For 8 crystals of space group R3m that contain oxygen, the minimum direct gap, formation energy and volume per atom were calculated with rev-vdW-DF2, using VASP, and are listed in the table. The column for mean atomic mass needs no calculation, since the formula determines it.

```
crystal   mean atomic mass (u)  minimum direct gap (eV)  formation energy (eV/atom)  volume per atom (Å³)
NaPO3                     20.4                     3.04                     -2.0418                 14.49
Bi2SO2                    96.4                     1.55                     -0.8973                 19.32
AgPO3                     37.4                     1.50                     -1.3248                 13.67
ZnSn3O4                   60.7                     1.48                     -1.2810                 16.99
Bi2SeO2                  105.8                     1.21                     -0.8531                 20.13
Zn3PbO4                   58.4                     0.94                     -1.4081                 13.63
Bi4Te3O3                 126.7                     0.63                     -0.5858                 24.31
Bi2TeO2                  115.5                     0.42                     -0.7530                 21.56
```

Of all entries, Bi2TeO2 shows the smallest minimum direct gap, 0.42 eV, while NaPO3 shows the largest, 3.04 eV. Crystals with a higher mean atomic mass tend to have a smaller minimum direct gap. One exception is Bi2SO2. Its mean atomic mass of 96.4 u is higher than the 58.4 u of Zn3PbO4, but its minimum direct gap, 1.55 eV, is larger than that of Zn3PbO4, 0.94 eV. The minimum direct gap drops steadily as one element is replaced by the next heavier member of its group (Bi2SO2 1.55 eV, Bi2SeO2 1.21 eV, Bi2TeO2 0.42 eV). On average, the minimum direct gap is 0.95 eV for the 4 crystals that contain bismuth, and 1.74 eV for the rest.